Crystals of space group Pmmm: density, Poisson's ratio and minimum optical phonon frequency

Each row is one of 11 crystals of space group Pmmm. The columns give the density, Poisson's ratio and minimum optical phonon frequency. These were calculated in UPET with PET-OMat-S.

```
crystal      density (g/cm³)  Poisson's ratio  min. optical phonon at Γ (cm⁻¹)
Ti2TaNbAl12             4.52           0.1953                           130.81
Sc3GaN4                 4.84           0.2301                            60.37
MnFe2Co3Ni2             8.59           0.2324                           147.07
Al8Co3Ru5               7.23           0.2700                           100.35
Rb3NaH4                 2.42           0.2704                          -243.27
MnNi2Pt                12.01           0.3000                           108.24
Mn2Al4GaNi              5.25           0.3073                            85.63
ZnNi2Re                12.18           0.3350                            93.49
Hf2TiNbSi4              7.65           0.3429                           -30.96
NiAg2Pd                10.30           0.3645                            81.70
InCuAu2                13.60           0.4117                            33.35
```

The density and the Poisson's ratio tend to rise together. A higher density mostly goes with a higher Poisson's ratio. MnFe2Co3Ni2 is an exception. Its density is higher than that of Mn2Al4GaNi (8.59 g/cm³ against 5.25 g/cm³). But its Poisson's ratio is lower: 0.2324 against 0.3073. The density is highest for InCuAu2 (13.60 g/cm³) and lowest for Rb3NaH4 (2.42 g/cm³). The 3 crystals that contain aluminium have a mean density of 5.67 g/cm³. The others have a mean of 8.95 g/cm³. The table lists imaginary phonon frequencies as negative numbers. So a negative value shows that the structure is not stable in this form.